Computed defect formation energy, maximum shift of a host atom and gap between filled and empty levels for a set of oxygen vacancies

This table reports calculated defect formation energy, maximum shift of a host atom and gap between filled and empty levels for 8 oxygen vacancies. All values come from PBEsol calculations performed in VASP 6.6.1.

| crystal | crystal structure | defect | defect formation energy (eV) | max. shift of a host atom (Å) | gap between filled and empty levels (eV) |
|---|---|---|---|---|---|
| GaInO3 | R32 | O vacancy (next to 2 Ga and 2 In), cell of 39 atoms | 3.39 | 0.338 | 1.37 |
| MgSiO3 | C2/m | O vacancy (next to 1 Si), cell of 29 atoms | 5.85 | 0.163 | 3.32 |
| TiO2 | P2_1/c | O vacancy (3-fold site), cell of 23 atoms | -0.02 | 0.213 | 0.00 |
| La3YO6 | P3m1 | O vacancy (site 6 of 6), cell of 29 atoms | 6.30 | 0.085 | 0.54 |
| AlInO3 | P6_3/mmc | O vacancy (3-fold site), cell of 29 atoms | 6.29 | 0.041 | 0.80 |
| ZrTiPb2O6 | Pmm2 | O vacancy (next to 1 Zr), cell of 29 atoms | 5.02 | 0.646 | 0.50 |
| SiO2 | P1 | O vacancy (site 6 of 8), cell of 23 atoms | 1.02 | 0.313 | 5.23 |
| MgAlGaO4 | Imma | O vacancy (next to 2 Al, 1 Ga and 1 Mg), cell of 27 atoms | 6.14 | 0.394 | 2.25 |

Within this set, the maximum shift of a host atom offers no reliable guide to the gap between filled and empty levels. The O vacancy in SiO2 shows the largest gap between filled and empty levels in the set, 5.23 eV, while the smallest gap between filled and empty levels, 0.00 eV, is found for the O vacancy in TiO2.